We calculate the surface energy and ionisation energy of 13 films that contain tungsten with r2SCAN, running the unnamed code, and collect the results in this table.

| crystal | crystal structure | film | surface energy (J/m²) | ionisation energy (eV) |
|---|---|---|---|---|
| WMoN2(11-20) | P3m1 | 5.9 Å | 1.33 | 4.098 |
| Rh2WO6(001) | P4_2/mnm | 13.5 Å | 1.65 | 4.282 |
| WMoSi2C4(11-20) | P3m1 | 4.6 Å | 2.13 | 4.892 |
| WSiO4(100) | Cmmm | 6.4 Å | 1.21 | 5.036 |
| In2WO6(001) | P4_2/mnm | 9.6 Å | 1.36 | 5.160 |
| AlWO4(110) | C2/m | 14.5 Å | 1.63 | 5.589 |
| TiWO5(100) | Pmn2_1 | 9.4 Å | 0.85 | 6.844 |
| WO3(11-20) | P6/mmm | 12.4 Å | 1.26 | 7.321 |
| WPbO4(001) | I4_1/a | 11.9 Å | 0.35 | 7.424 |
| MgWO4(010) | P2/c | 5.8 Å | 0.64 | 7.455 |
| CaWO4(101) | I4_1/a | 4.7 Å | 0.57 | 7.556 |
| CuWO4(001) | P2/c | 10.0 Å | 0.98 | 7.686 |
| NiWO4(010) | P2/c | 16.9 Å | 1.11 | 7.880 |

At 2.13 J/m², the surface energy of WMoSi2C4(11-20) is the highest in the table. WPbO4(001) sits at the other end with 0.35 J/m². A higher ionisation energy generally goes with a lower surface energy in this table. The tendency does not hold for NiWO4(010) and WPbO4(001). Although NiWO4(010) has a higher ionisation energy (7.880 eV, against 7.424 eV for WPbO4(001)), its surface energy of 1.11 J/m² is higher than the 0.35 J/m² of WPbO4(001). WO3(11-20) and WPbO4(001) match closely in ionisation energy (7.321 eV against 7.424 eV) and still differ clearly in surface energy (1.26 J/m² against 0.35 J/m²).